Calculated volume per atom and Fermi velocity for crystals of space group R-3m that contain carbon

Below are volume per atom and Fermi velocity of 13 crystals of space group R-3m that contain carbon. None of the values is measured. They were computed in GPAW 26.7.0 with PBE.

```json
[
  {"crystal": "Ta2SiC", "volume per atom (Å³)": 14.17, "mean Fermi velocity (×10⁵ m/s)": 5.149},
  {"crystal": "ZrTaC2", "volume per atom (Å³)": 12.01, "mean Fermi velocity (×10⁵ m/s)": 7.186},
  {"crystal": "HfTaC2", "volume per atom (Å³)": 11.86, "mean Fermi velocity (×10⁵ m/s)": 7.384},
  {"crystal": "ZrMoC2", "volume per atom (Å³)": 11.50, "mean Fermi velocity (×10⁵ m/s)": 4.860},
  {"crystal": "HfTiC2", "volume per atom (Å³)": 11.44, "mean Fermi velocity (×10⁵ m/s)": 5.821},
  {"crystal": "HfWC2", "volume per atom (Å³)": 11.37, "mean Fermi velocity (×10⁵ m/s)": 5.998},
  {"crystal": "TiTaC2", "volume per atom (Å³)": 10.74, "mean Fermi velocity (×10⁵ m/s)": 6.622},
  {"crystal": "TiNbC2", "volume per atom (Å³)": 10.72, "mean Fermi velocity (×10⁵ m/s)": 6.099},
  {"crystal": "ScVC2", "volume per atom (Å³)": 10.51, "mean Fermi velocity (×10⁵ m/s)": 4.048},
  {"crystal": "TiMoC2", "volume per atom (Å³)": 10.22, "mean Fermi velocity (×10⁵ m/s)": 5.118},
  {"crystal": "TaVC2", "volume per atom (Å³)": 10.21, "mean Fermi velocity (×10⁵ m/s)": 4.820},
  {"crystal": "NbCrC2", "volume per atom (Å³)": 10.03, "mean Fermi velocity (×10⁵ m/s)": 3.711},
  {"crystal": "TiVC2", "volume per atom (Å³)": 9.58, "mean Fermi velocity (×10⁵ m/s)": 3.982}
]
```

Sorting by Fermi velocity roughly sorts by volume per atom too. The crystals with a higher Fermi velocity mostly show a larger volume per atom. Compare TiTaC2 with Ta2SiC. The Fermi velocity of TiTaC2 is higher, at 6.622 ×10⁵ m/s against 5.149 ×10⁵ m/s. The volume per atom of TiTaC2 is smaller, at 10.74 Å³ against 14.17 Å³. This breaks the trend.

Volumes from PBE tend to be slightly too large. The densities are then slightly too low.